For 20 crystals that contain silver, the densities of states near the Fermi level were calculated with PBE using FLEUR MaX-R8.1, and the results are given below. Before these calculations, all structures had been relaxed with PBEsol. Mean atomic masses are taken from the formulas, while all other values are calculated. It is not clear from calculations of this kind whether all of these crystals can be made. Some are known only on paper.

| crystal | structure | DOS within 0.2 eV of the Fermi level (states/eV per atom) | mean atomic mass (u) |
|---|---|---|---|
| Na3Ag2 | P4/mmm | 0.29 | 57 |
| CuAgAuSn | P3m1 | 0.34 | 122 |
| TiAg3 | Cu3Au type | 1.38 | 93 |
| NiAgIr2 | P4/mmm | 1.40 | 138 |
| GaAgTeSe | P3m1 | 0.36 | 96 |
| AgAu | Pm | 0.26 | 152 |
| LuYAg6 | R-3m | 0.56 | 114 |
| MgAg2 | cubic Laves | 0.40 | 80 |
| AgMo3 | Pm-3n | 0.78 | 99 |
| Ag2AuSn | Ama2 | 0.27 | 133 |
| Ag3Au3Sn2 | Pmm2 | 0.31 | 144 |
| LiAl2AgPd4 | R-3m | 0.39 | 74 |
| Al3AgPtRh | P4mm | 0.36 | 81 |
| Ag2AuSn3 | Fmm2 | 0.35 | 128 |
| YAgSn | P6_3mc | 0.17 | 105 |
| InCuAgSn | Pm | 0.35 | 101 |
| Cu4AgPt | Pm | 0.29 | 93 |
| Cu2AgSn | Pmm2 | 0.28 | 88 |
| LaAg3B2 | P6/mmm | 0.47 | 81 |
| NiAgIr2 | P3m1 | 1.21 | 138 |

No clear tendency links the density of states near the Fermi level of these crystals to their mean atomic mass. A mean density of states near the Fermi level of 0.30 states/eV per atom holds for the 7 crystals that contain tin, and a mean of 0.63 states/eV per atom for all others. The highest density of states near the Fermi level in the table belongs to NiAgIr2 (P4/mmm) (1.40 states/eV per atom), the lowest to YAgSn (0.17 states/eV per atom).